**Computed elastic constant C44, longitudinal speed of sound, lattice parameter a and Young's modulus for crystals of space group Pm-3**

For 9 crystals of space group Pm-3, I calculated the elastic constant C44, longitudinal speed of sound, lattice parameter a and Young's modulus with PBEsol as implemented in VASP 6.6.1. The results are collected in the following table.

| crystal | C44 (GPa) | longitudinal speed of sound (km/s) | a (Å) | Young's modulus (GPa) |
|---|---|---|---|---|
| Ta6SiGe | 53 | 4.5 | 5.10 | 195.80 |
| Nb6CoRh | 67 | 6.0 | 5.06 | 237.81 |
| Nb6BiSb | 68 | 5.4 | 5.27 | 214.14 |
| Ta7Ir | 79 | 4.5 | 5.18 | 249.32 |
| Cr6CdGe | 90 | 6.5 | 4.63 | 267.44 |
| IrMo7 | 97 | 6.3 | 4.97 | 332.89 |
| AlPtMo6 | 102 | 6.3 | 4.94 | 335.55 |
| Cr6InSi | 106 | 6.9 | 4.61 | 296.12 |
| IrW7 | 114 | 5.2 | 5.00 | 396.47 |

There is a general tendency for the longitudinal speed of sound to be lower when the lattice parameter a is larger. For Nb6BiSb and Ta6SiGe, the trend is reversed: Nb6BiSb has the larger lattice parameter a of the two (5.27 Å and 5.10 Å), but the longitudinal speed of sound of Nb6BiSb (5.4 km/s) is higher than that of Ta6SiGe (4.5 km/s).